## A table of antimony-doped crystals and their distance to the site's neighbours and change in volume per atom

We calculated the distance to the site's neighbours and change in volume per atom for 8 antimony-doped crystals with PBEsol in the unnamed code, and the results are listed below.

```
crystal   crystal structure                                                              defect  mean distance to neighbours (Å)  change in volume (%)
Ge7Sn                   R3m                                          Sb-doped, cell of 32 atoms                             2.67                  2.17
WSi2                 P6_222                                          Sb-doped, cell of 27 atoms                             2.72                  2.95
TiSiC2                  R3m  Sb-doped, −1% biaxial strain in the (0001) plane, cell of 64 atoms                             2.09                  0.76
WN                 P6_3/mmc                                          Sb-doped, cell of 32 atoms                             2.40                  2.65
MgZn3Te4               Pmm2                                          Sb-doped, cell of 32 atoms                             3.01                  2.73
ZnCdTe2                P3m1                                          Sb-doped, cell of 48 atoms                             2.99                  1.26
Ti                      hcp                                          Sb-doped, cell of 36 atoms                             2.89                  0.51
Cu3PS4               Pmn2_1                                          Sb-doped, cell of 32 atoms                             2.48                  2.60
```

The distance to the site's neighbours runs from 2.09 Å for Sb-doped TiSiC2 up to 3.01 Å for Sb-doped MgZn3Te4. The change in volume per atom does not follow the distance to the site's neighbours in any clear way for these crystals. Sb-doped MgZn3Te4 and Sb-doped ZnCdTe2 have nearly the same distance to the site's neighbours (3.01 Å and 2.99 Å), but clearly different values of the change in volume per atom: 2.73 % and 1.26 %.